Young's modulus, minimum optical phonon frequency and maximum zone-centre phonon frequency without LO shift for a set of crystals that contain titanium

For each of 11 crystals that contain titanium, the table shows the Young's modulus, minimum optical phonon frequency and maximum zone-centre phonon frequency without LO shift. These figures were computed with EAM, using LAMMPS.

```
crystal	Young's modulus (GPa)	min. optical phonon at Γ (cm⁻¹)	max. phonon at Γ, no LO shift (cm⁻¹)
Ti3Mo2 (R-3m)	175	173	299
TiMo3 (P2/m)	253	139	298
TiMo8 (I4/mmm)	293	136	280
TiTaMo2 (P2/m)	221	104	275
Ti3Mo4 (C2/m)	206	98	302
TiMo4 (Fmmm)	258	82	283
Ti3Cu7Mo3 (R3m)	150	75	355
TiTa (Cmmm)	131	74	243
Ti2AlCu (P3m1)	80	72	284
TiCu4W (F-43m)	174	71	386
TiPd5 (F-43m)	122	-48	320
```

The minimum optical phonon frequency mostly follows the Young's modulus. A higher Young's modulus usually comes with a higher minimum optical phonon frequency. TiMo4 and Ti3Mo2 go against this. Although TiMo4 has the higher Young's modulus of the two (258 GPa and 175 GPa), its minimum optical phonon frequency of 82 cm⁻¹ is lower than the 173 cm⁻¹ of Ti3Mo2. With 175 GPa and 174 GPa, Ti3Mo2 and TiCu4W have almost equal Young's moduli. Their minimum optical phonon frequencies, 173 cm⁻¹ and 71 cm⁻¹, are clearly apart. Of the crystals listed, 7 contain molybdenum. Their mean minimum optical phonon frequency is 115 cm⁻¹, while the remaining crystals average 42 cm⁻¹. Among these crystals, Ti3Mo2 has the highest minimum optical phonon frequency (173 cm⁻¹) and TiPd5 the lowest minimum optical phonon frequency (-48 cm⁻¹). Read a negative frequency in the table as an imaginary one. Its presence means this form of the structure is not stable.